Calculations with SCAN in VASP 6.6.1 provided the densities of states near the Fermi level of 6 crystals that contain nickel, which are summarized in the table below. Structural relaxation had been done separately, with r2SCAN, prior to the calculations reported here. Only the mean atomic mass is not a calculated quantity here. It is fixed by the formula.

\begin{tabular}{lrr}
\hline
crystal & mean atomic mass (u) & DOS within 0.2 eV of the Fermi level (states/eV per atom) \\
\hline
Ti3NiRh2 (P-3m1) & 68.0 & 1.048 \\
LuNi2Ge2 (I4/mmm) & 87.5 & 0.611 \\
Al3NiRh2 (P-3m1) & 57.6 & 0.600 \\
CoNiS2 (R-3m) & 45.4 & 0.572 \\
In2Ni6BiSb (Pmm2) & 91.3 & 0.556 \\
NiCu4AgSn2 (Pm) & 82.3 & 0.371 \\
\hline
\end{tabular}

The mean atomic mass does not follow the density of states near the Fermi level in any evident way for this set of crystals. Of all entries, NiCu4AgSn2 shows the lowest density of states near the Fermi level, 0.371 states/eV per atom, and Ti3NiRh2 the highest, 1.048 states/eV per atom. Although LuNi2Ge2 and Al3NiRh2 are very close in density of states near the Fermi level, at 0.611 states/eV per atom and 0.600 states/eV per atom, their values of the mean atomic mass, 87.5 u and 57.6 u, are clearly apart.